For 7 crystals of three elements, the density of states near the Fermi level and Fermi velocity were calculated with r2SCAN using Quantum ESPRESSO, and the results are given below. The crystal structures had been relaxed with PBEsol before these calculations. The mean atomic mass was not calculated with the method above. It follows from the chemical formula.

| crystal | mean atomic mass (u) | DOS within 0.2 eV of the Fermi level (states/eV per atom) | mean Fermi velocity (×10⁵ m/s) |
|---|---|---|---|
| MnNi2Si (Heusler) | 50.10 | 0.459 | 5.815 |
| NbMoN2 (P4/mmm) | 54.22 | 0.578 | 5.759 |
| HfSiC2 (Pmm2) | 57.65 | 0.343 | 6.227 |
| HfTiMo2 (P2/m) | 104.56 | 1.024 | 4.285 |
| Hf2VCo (P4/mmm) | 116.71 | 1.021 | 3.253 |
| TaNbRu2 (P4/mmm) | 119.00 | 0.823 | 4.141 |
| NiPtIr2 (P3m1) | 159.55 | 1.362 | 3.377 |

NiPtIr2 has the highest density of states near the Fermi level in the table, 1.362 states/eV per atom, and HfSiC2 has the lowest, 0.343 states/eV per atom. Crystals with a higher Fermi velocity mostly have a lower density of states near the Fermi level. HfTiMo2 goes against this tendency: its Fermi velocity is higher than that of Hf2VCo (4.285 ×10⁵ m/s against 3.253 ×10⁵ m/s), yet its density of states near the Fermi level is higher (1.024 states/eV per atom against 1.021 states/eV per atom).